# The maximum zone-centre phonon frequency without LO shift and density of crystals that contain oxygen

The following table contains the maximum zone-centre phonon frequency without LO shift and density of 6 crystals that contain oxygen. None of the values are measured. They were obtained from calculations with SCAN in VASP 6.6.1. Unlike the other columns, the mean atomic mass is not calculated but is fixed by the chemical formula.

\begin{tabular}{lrrr}
\hline
crystal & max. phonon at Γ, no LO shift (cm⁻¹) & density (g/cm³) & mean atomic mass (u) \\
\hline
CdO (zinc blende) & 335 & 6.5 & 64.20 \\
HfSnO4 (Cmmm) & 793 & 8.2 & 60.20 \\
SrSnO3 (cubic perovskite) & 698 & 6.3 & 50.87 \\
SnO2 (rutile) & 778 & 6.9 & 50.24 \\
TiCO4 (Cmmm) & 876 & 4.2 & 20.65 \\
MgO (zinc blende) & 519 & 2.8 & 20.15 \\
\hline
\end{tabular}

The density ranges from 2.8 g/cm³ for MgO to 8.2 g/cm³ for HfSnO4. The mean atomic mass and the density tend to rise together: most crystals with a higher mean atomic mass also have a higher density. Not every pair follows this rule. With 64.20 u against 60.20 u, CdO has a higher mean atomic mass than HfSnO4, but its density is lower: 6.5 g/cm³ compared with 8.2 g/cm³. Density depends on both atomic mass and volume per atom. For CdO, the volume per atom of 16.39 Å³, compared with 12.19 Å³ for HfSnO4, more than offsets its heavier atoms, so CdO is the less dense crystal. Of the crystals listed, 3 contain tin. Their mean density is 7.1 g/cm³, while the mean for all others is 4.5 g/cm³.